### Calculated band gaps of crystals that contain selenium

For 10 crystals that contain selenium, the table gives band gaps as calculated with PW91 in ABINIT 10.8.3. All structures come from an earlier relaxation with PBEsol, a different method. Mean atomic masses are taken from the formula and are not results of the calculations.

| crystal | structure | mean atomic mass (u) | band gap (eV) |
|---|---|---|---|
| Cd2PbSe3 | Imm2 | 111.5 | 1.49 |
| K5AgSe3 | P-62m | 60.0 | 1.12 |
| BaNa3LuSe4 | P-43m | 77.5 | 2.40 |
| BePb2SeS2 | P3m1 | 94.4 | 0.00 |
| AuSbSeS | Amm2 | 107.4 | 0.00 |
| K5CuSe3 | P-62m | 55.1 | 0.68 |
| ZnPb2SeS2 | P3m1 | 103.8 | 0.00 |
| MgZn2CdSe4 | Cm | 72.9 | 1.27 |
| Mg2ZnCdSe4 | P3m1 | 67.8 | 1.28 |
| ZnSe | zinc blende | 72.2 | 1.33 |

A mean band gap of 0.00 eV belongs to the 3 crystals that contain sulfur. For the remaining crystals it is 1.37 eV. The band gap does not follow the mean atomic mass in any clear way across these crystals.

Usually the band gaps from PW91 fall below the measured ones.